### Density of states near the Fermi level, density and mean nearest-neighbour distance across crystals that contain tin

I ran PBEsol calculations in VASP 6.6.1 for 10 crystals that contain tin. The table gives their density of states near the Fermi level, density and mean nearest-neighbour distance.

```
crystal,structure,DOS within 0.2 eV of the Fermi level (states/eV per atom),density (g/cm³),mean nearest-neighbour distance (Å)
AgSn,P-3m1,0.434,8.782,2.901
PtSn,CsCl type,0.519,14.162,2.880
GeSn,rock salt,0.525,6.851,2.852
NiAg5Sn2,Pmm2,0.344,10.101,2.801
NiAg5Sn2,Pm,0.371,10.107,2.798
Li2AgSn,Heusler,0.283,6.066,2.775
InNi3Cu3Sn,Pmm2,0.749,8.583,2.431
Si3Ge3Sn2C2,R3m,0.177,4.922,2.199
Si4Ge3SnC2,Cm,0.074,4.564,2.065
Ga2CdSnO6,P-6m2,0.107,6.096,2.020
```

Crystals with a higher density mostly have a larger mean nearest-neighbour distance as well. It is a tendency, not a strict rule. NiAg5Sn2 (Pm) is one case that doesn't fit. Its density of 10.107 g/cm³ is higher than the 8.782 g/cm³ of AgSn. Its mean nearest-neighbour distance of 2.798 Å is smaller than the 2.901 Å of AgSn.